Mean nearest-neighbour distance, band gap and lattice parameter c of crystals of space group Fmm2 that contain bromine

We report the mean nearest-neighbour distance, band gap and lattice parameter c of 13 crystals of space group Fmm2 that contain bromine, calculated at the PBEsol level with GPAW 26.7.0.

| crystal | mean nearest-neighbour distance (Å) | band gap (eV) | c (Å) |
|---|---|---|---|
| Na2OsBr3Cl3 | 2.51 | 0.000 | 10.312 |
| Na3As2PBr2 | 2.63 | 0.634 | 8.706 |
| Cs2In2Br3Cl3 | 2.88 | 0.754 | 11.128 |
| Rb2InAgBr3Cl3 | 2.81 | 0.336 | 10.600 |
| Cs2Ga2Br3Cl3 | 2.75 | 0.752 | 10.648 |
| Tl2OsBr3Cl3 | 2.62 | 0.000 | 9.930 |
| Na3SbAs2Br2 | 2.78 | 0.000 | 7.253 |
| Zn4Cd2Hg2P4Br3Cl | 2.42 | 1.207 | 11.464 |
| Cs2Tl2Br3Cl3 | 2.93 | 0.358 | 11.287 |
| Rb2OsBr3Cl3 | 2.65 | 0.000 | 10.151 |
| Cs2OsBr3Cl3 | 2.67 | 0.000 | 10.384 |
| K2OsBr3Cl3 | 2.63 | 0.000 | 10.003 |
| Zn4Cd2Hg2P4BrCl3 | 2.40 | 1.223 | 11.144 |

As a general tendency, the band gap is larger in crystals whose lattice parameter c is larger. Compare Cs2OsBr3Cl3 and Na3As2PBr2: the lattice parameter c is larger for Cs2OsBr3Cl3 (10.384 Å against 8.706 Å), while the band gap of Cs2OsBr3Cl3 is smaller (0.000 eV against 0.634 eV). For Cs2Tl2Br3Cl3 and Zn4Cd2Hg2P4BrCl3, the lattice parameter c is almost the same (11.287 Å and 11.144 Å), while the band gap differs markedly (0.358 eV and 1.223 eV). The lattice parameter c is largest for Zn4Cd2Hg2P4Br3Cl (11.464 Å) and smallest for Na3SbAs2Br2 (7.253 Å). With PBEsol, calculated band gaps tend to come out smaller than measured values.